Density of states near the Fermi level, band gap and formation energy calculated for crystals that contain sulfur

The table lists the density of states near the Fermi level, band gap and formation energy of 13 crystals that contain sulfur, as calculated with r2SCAN in GPAW.

```
crystal       structure  DOS within 0.2 eV of the Fermi level (states/eV per atom)  band gap (eV)  formation energy (eV/atom)
TiPdTe2S2          P2/m                                                       0.41          0.000                     -0.6404
TiMoS4             Cmmm                                                       0.70          0.000                     -0.9687
Fe2S3              R-3c                                                       0.55          0.000                     -0.3673
Au2HgSnTe2S2       Fmm2                                                       0.08          0.000                     -0.1210
ZnCu2PbS4         I-42m                                                       0.24          0.000                     -0.4986
Ge3SnS4            Pmmm                                                       0.02          0.000                     -0.2077
GaIn2S3            Immm                                                       0.27          0.000                     -0.5335
RbCu4S3          P4/mmm                                                       0.48          0.000                     -0.5372
CuSbS2              R3m                                                       0.56          0.000                     -0.0565
ZrSnS4             Cmmm                                                       0.05          0.000                     -1.0495
LiTa2AgS6          Cmmm                                                       0.17          0.000                     -0.8334
YS             P6_3/mmc                                                       0.72          0.000                     -2.0604
Zn3Se2S            Immm                                                       0.18          0.000                     -0.5723
```

The formation energy and the density of states near the Fermi level do not appear to be related in any clear way here. Among the crystals listed, CuSbS2 has the highest formation energy, at -0.0565 eV/atom, and YS the lowest, at -2.0604 eV/atom.